# Table of mean nearest-neighbour distance and formation energy for crystals that contain tin

11 crystals that contain tin with their mean nearest-neighbour distance and formation energy, calculated with rVV10 in VASP 6.6.1. The mean atomic mass is not a calculated result. It follows from the formula.

```
crystal    structure  mean nearest-neighbour distance (Å)  mean atomic mass (u)  formation energy (eV/atom)
Si3GeSnC3       P3m1                                 2.03                    39                      0.0129
Nb3SnS8        P-3m1                                 2.52                    54                     -0.9233
TiSnSeS3        P3m1                                 2.55                    57                     -0.8498
NbSn3S8        P-3m1                                 2.56                    59                     -0.5996
CdSnSeS       P4/mmm                                 2.88                    86                     -0.5004
NbSnTeSe3       P3m1                                 2.77                    96                     -0.3070
Sn4Te2SeS         Pm                                 2.82                   105                     -0.3778
Ge3Sn5Te4         Cm                                 2.75                   110                      0.0206
Sn2Te           Cmcm                                 2.88                   122                     -0.0382
ZrSn3Te8       P-3m1                                 3.04                   122                     -0.2632
WSnTe4          P3m1                                 2.91                   135                      0.1619
```

- Mean nearest-neighbour distance is largest for ZrSn3Te8 (3.04 Å) and smallest for Si3GeSnC3 (2.03 Å).
- Crystals with a larger mean nearest-neighbour distance mostly have a higher mean atomic mass.
- An exception is CdSnSeS: its mean nearest-neighbour distance is larger than that of Ge3Sn5Te4 (2.88 Å against 2.75 Å), yet its mean atomic mass is lower (86 u against 110 u).